# Calculated ionisation energy, minimum direct gap and electron affinity for films with (001) faces

The table lists ionisation energy, minimum direct gap and electron affinity for 12 films with (001) faces. All values were calculated with r2SCAN in GPAW.

```
crystal      crystal structure              film  ionisation energy (eV)  minimum direct gap (eV)  electron affinity (eV)
KNaTe(001)                Pnma             9.2 Å                    3.58                    2.347                    1.23
SiSn(001)                 Pmma  18.3 Å, H-capped                    4.37                    0.293                    4.08
RuTe2(001)                Pa-3            12.8 Å                    5.05                    0.547                    4.50
GaAs(001)                 Pa-3            10.6 Å                    5.06                    0.918                    4.14
Ge(001)                diamond   7.1 Å, H-capped                    5.13                    1.888                    3.24
BaTeO3(001)             P2_1/m            13.5 Å                    5.34                    3.177                    2.30
AlAs(001)                 Pa-3             7.0 Å                    5.86                    2.368                    3.81
CaC2(001)               I4/mmm            12.7 Å                    6.29                    2.061                    4.30
RbCl(001)            rock salt            10.0 Å                    6.31                    5.489                    0.82
PbF2(001)                 Pnma            11.5 Å                    6.59                    5.093                    1.75
TaNO(001)               P2_1/c             7.7 Å                    7.12                    2.319                    4.87
SiGeO4(001)            P-42_1m             5.6 Å                    8.38                    3.954                    4.67
```

RbCl(001) has the largest minimum direct gap in the table, 5.489 eV. SiSn(001) has the smallest, 0.293 eV. The table shows a tendency: a higher ionisation energy goes mostly with a larger minimum direct gap.

Against the trend, GaAs(001) has a higher ionisation energy than KNaTe(001), 5.06 eV against 3.58 eV, and a minimum direct gap that is smaller, 0.918 eV against 2.347 eV. Likewise, TaNO(001) does not follow the rule when set against BaTeO3(001). Its ionisation energy is higher (7.12 eV against 5.34 eV), but its minimum direct gap is smaller (2.319 eV against 3.177 eV). Similar ionisation energy does not mean similar minimum direct gap. For CaC2(001) and RbCl(001), the ionisation energy is 6.29 eV and 6.31 eV, the minimum direct gap 2.061 eV and 5.489 eV.